Calculations with MACE-MPA-0+D3(BJ) in MACE give the maximum shift of a host atom, outward shift of the neighbours and defect formation energy listed below for 11 point defects in crystals that contain selenium.

| crystal | crystal structure | defect | max. shift of a host atom (Å) | mean outward shift of neighbours (Å) | defect formation energy (eV) |
|---|---|---|---|---|---|
| Ga2TeSe | P-6m2 | Se vacancy, cell of 31 atoms | 0.08 | -0.07 | 3.00 |
| MgAl2Se2S2 | I4_1md | Al vacancy, cell of 27 atoms | 0.13 | 0.01 | 5.02 |
| WMoSe2S2 | Pm | S vacancy (site 2 of 4), cell of 23 atoms | 0.17 | -0.09 | 3.32 |
| WMoSe3S | P3m1 | S-on-W antisite, cell of 24 atoms | 0.20 | 0.09 | 4.57 |
| Sb2SeSI2 | Pmn2_1 | Sb-on-S antisite, cell of 24 atoms | 0.21 | 0.08 | 1.33 |
| MgCd3Se2S2 | Cmm2 | Cd vacancy (site 2 of 2), cell of 31 atoms | 0.32 | -0.23 | 2.55 |
| Bi4Se3 | R-3m | Bi vacancy (next to 6 Se), cell of 27 atoms | 0.33 | 0.07 | 0.31 |
| In8Se5S3 | Pm | S vacancy (site 3 of 3), cell of 31 atoms | 0.41 | -0.26 | 2.62 |
| Ga2SeS | R3m | S vacancy, cell of 51 atoms | 0.42 | -0.39 | 2.91 |
| Sb4Te5Se | – | Se-on-Sb antisite (next to 1 Se and 5 Te), sheet, cell of 20 atoms | 1.02 | 0.10 | 0.88 |
| Al2SeS | R3m | Al vacancy (next to 1 Al and 3 Se), cell of 27 atoms | 1.16 | -0.68 | 1.83 |

As a general tendency, the maximum shift of a host atom is smaller where the defect formation energy is higher. An exception is found in the S vacancy in Ga2SeS and the Sb-on-S antisite in Sb2SeSI2: although the defect formation energy of the S vacancy in Ga2SeS is higher (2.91 eV against 1.33 eV), its maximum shift of a host atom is larger than that of the Sb-on-S antisite in Sb2SeSI2 (0.42 Å against 0.21 Å). The maximum shift of a host atom ranges from 0.08 Å for the Se vacancy in Ga2TeSe to 1.16 Å for the Al vacancy in Al2SeS. Each defect is taken to be neutral, and its energy is referred to the pure elements as the source and sink of atoms.